# Point defects in crystals that contain nitrogen, calculated gap between filled and empty levels and maximum atomic spin moment

Calculated values of gap between filled and empty levels and maximum atomic spin moment for 6 point defects in crystals that contain nitrogen follow. Method: r2SCAN+D3(BJ). Program: VASP.

| crystal | crystal structure | defect | gap between filled and empty levels (eV) | max. spin moment of an atom (μB) |
|---|---|---|---|---|
| H6C6Br3N | P2_1/m | H vacancy (site 3 of 5), cell of 31 atoms | 2.28 | 0.508 |
| AgCNO | Cmcm | C-on-N antisite, cell of 32 atoms | 0.55 | 0.283 |
| AgNO2 | Imm2 | C-doped, cell of 32 atoms | 0.43 | 0.196 |
| In4PN3 | P-43m | In vacancy, cell of 31 atoms | 0.00 | 0.590 |
| Al2PN | R3m | Al vacancy (4-fold site), cell of 51 atoms | 0.00 | 0.229 |
| ZrNCl | R-3m | S-doped, cell of 24 atoms | 0.00 | 0.203 |

The maximum atomic spin moment and the gap between filled and empty levels show no clear relation in this table. The In vacancy in In4PN3 has the largest maximum atomic spin moment in the table (0.590 μB), C-doped AgNO2 the smallest maximum atomic spin moment (0.196 μB).